What follows is a table of 10 sheets that contain bromine, each given with its density of states near the Fermi level and mean nearest-neighbour distance. None of these figures was measured: they come from calculations with LDA, carried out in CP2K.

| crystal | form | DOS within 0.2 eV of the Fermi level (states/eV per atom) | mean nearest-neighbour distance (Å) |
|---|---|---|---|
| LaBr2 | 4 layers | 1.27 | 2.9991 |
| ZrTiBi2Br2 | single layer | 0.64 | 2.6984 |
| ZrTiBr2 | parallel, Br over Br | 0.59 | 2.6524 |
| Hg2PBr | 2 layers | 0.11 | 2.5359 |
| CdFePBr | single layer | 0.52 | 2.4411 |
| ZnFePBr | single layer | 0.50 | 2.3575 |
| MnFePBr | single layer | 0.66 | 2.2813 |
| NiSBr | single layer | 0.63 | 2.2652 |
| FeNiPBr | single layer | 0.61 | 2.1791 |
| FeCoPBr | single layer | 0.65 | 2.1696 |

The mean nearest-neighbour distance does not appear to follow the density of states near the Fermi level in any recognisable way here. Of all the entries, LaBr2 shows the largest mean nearest-neighbour distance and FeCoPBr the smallest: 2.9991 Å against 2.1696 Å.